We calculated mean nearest-neighbour distance and work function for 16 films that contain tin. The method was PBE and the program was SIESTA 5.4.2. The results are collected in the table below.

```
crystal           crystal structure                               film  mean nearest-neighbour distance (Å)  work function (eV)
CuSn4(110)                        –             8 Å, Sn at the surface                               2.7022               3.849
In3Sn(111)                        –             9 Å, Sn at the surface                               3.1656               3.904
Al3Sn(100)                   I4/mmm                             10.6 Å                               2.9750               3.954
InAuSn(110)                    C2/m                             10.7 Å                               2.8554               3.974
AuSn(10-10)               NiAs type                             11.5 Å                               2.8500               4.150
SnPbBi2(001)                      –            13 Å, Sn at the surface                               3.1212               4.164
Au2Ge3Sn(311)                     –             8 Å, Sn at the surface                               2.6791               4.188
Ni2Pd2Si3Sn(010)                  –            11 Å, Sn at the surface                               2.4034               4.224
Ni2AgSn(100)                      –             7 Å, Ni at the surface                               2.6930               4.256
Ag3Sn(100)                        –             7 Å, Ag at the surface                               2.9327               4.351
Al4Ni3Sn2(001)                    –            12 Å, Sn at the surface                               2.6112               4.381
AgAuPdSn(11-20)                   –             8 Å, Ag at the surface                               2.7822               4.526
Ni2AuSn(110)                Heusler                              8.8 Å                               2.6479               4.606
SnGeSiC(11-20)                 P3m1                              5.6 Å                               2.0806               4.798
Ge3Sn3Br2(10-10)                  –  11 Å, H-capped, Br at the surface                               2.5355               5.318
HfSn3O8(010)                   Cmmm                              3.4 Å                               2.0681               5.936
```

Of all the crystals here, In3Sn(111) has the largest mean nearest-neighbour distance, with 3.1656 Å. The smallest mean nearest-neighbour distance is found for HfSn3O8(010), with 2.0681 Å. Sorting the rows by mean nearest-neighbour distance reveals a pattern. Crystals whose mean nearest-neighbour distance is larger tend to have a work function that is smaller, though not in every case. SnPbBi2(001) and CuSn4(110) go against this tendency. SnPbBi2(001) has the larger mean nearest-neighbour distance of the two (3.1212 Å and 2.7022 Å), but its work function of 4.164 eV is larger than that of CuSn4(110), which is 3.849 eV. Likewise, compare AgAuPdSn(11-20) with Ni2Pd2Si3Sn(010). The mean nearest-neighbour distance is larger for AgAuPdSn(11-20), at 2.7822 Å rather than 2.4034 Å. The work function does not follow this order. It is larger for AgAuPdSn(11-20), 4.526 eV against 4.224 eV. SnGeSiC(11-20) and HfSn3O8(010) have nearly the same mean nearest-neighbour distance, 2.0806 Å and 2.0681 Å. Their values of work function, however, differ clearly: 4.798 eV against 5.936 eV.